**Aluminium vacancies: maximum atomic spin moment and density of states near the Fermi level**

Using PBEsol as implemented in VASP 6.6.1, the maximum atomic spin moment and density of states near the Fermi level were computed for 10 aluminium vacancies. The table summarizes these values.

```
crystal   crystal structure                                       defect  max. spin moment of an atom (μB)  DOS within 0.4 eV of the Fermi level (states/eV per atom)
AlNi3            Cu3Au type                 Al vacancy, cell of 31 atoms                              0.37                                                      1.092
ThCr4Al8             I4/mmm  Al vacancy (12-fold site), cell of 25 atoms                              1.14                                                      0.831
AlNi6Bi              P4/mmm                 Al vacancy, cell of 31 atoms                              0.29                                                      0.818
YAl8Fe4              I4/mmm  Al vacancy (14-fold site), cell of 25 atoms                              1.53                                                      0.651
AlCo                   R-3m                 Al vacancy, cell of 31 atoms                              0.81                                                      0.928
Ti2Al3Co               Pmm2   Al vacancy (site 5 of 6), cell of 47 atoms                              0.80                                                      0.774
Al5Fe3               P4/mmm   Al vacancy (site 3 of 3), cell of 31 atoms                              1.18                                                      0.782
AlCo2                 P-3m1                 Al vacancy, cell of 35 atoms                              1.72                                                      1.069
MnAl2Ni              P4/mmm                 Al vacancy, cell of 31 atoms                              2.10                                                      0.611
TaMnAl10               P312   Al vacancy (site 2 of 5), cell of 35 atoms                              0.00                                                      0.406
```

For the crystals listed, the density of states near the Fermi level and the maximum atomic spin moment appear to vary independently of each other. A similar density of states near the Fermi level does not guarantee a similar maximum atomic spin moment. For the Al vacancy in ThCr4Al8 the two values are 0.831 states/eV per atom and 1.14 μB, and for the Al vacancy in AlNi6Bi they are 0.818 states/eV per atom and 0.29 μB.